The table below lists 9 crystals of space group R3m that contain silicon. For each crystal it gives the elastic constant C44 and minimum optical phonon frequency. All values were calculated with SevenNet-l3i5 in SevenNet.

```
crystal,C44 (GPa),min. optical phonon at Γ (cm⁻¹)
V2CoNiSi8,95,101.4
HfVSiC,87,165.4
TiNbSiC,79,191.2
TiTaSiC,79,158.7
TiVSiC,71,187.0
NiIrRu2Si8,37,51.1
Pd5SiPb,19,59.5
HgSiSnO,15,30.2
SiGe4Sn5,15,25.6
```

Which crystal has the highest minimum optical phonon frequency? The answer is TiNbSiC, with 191.2 cm⁻¹. The lowest minimum optical phonon frequency is found for SiGe4Sn5, with 25.6 cm⁻¹. A pattern appears when we sort by minimum optical phonon frequency. As the minimum optical phonon frequency becomes higher, the elastic constant C44 mostly becomes higher. Some crystals may break the pattern.

Not every crystal follows this trend. Compare TiVSiC with V2CoNiSi8. TiVSiC has the higher minimum optical phonon frequency of the two, 187.0 cm⁻¹ against 101.4 cm⁻¹. Yet its elastic constant C44 is lower, 71 GPa against 95 GPa. The table contains 4 crystals that contain carbon. For these, the mean minimum optical phonon frequency comes to 175.6 cm⁻¹. For all others it comes to 53.6 cm⁻¹.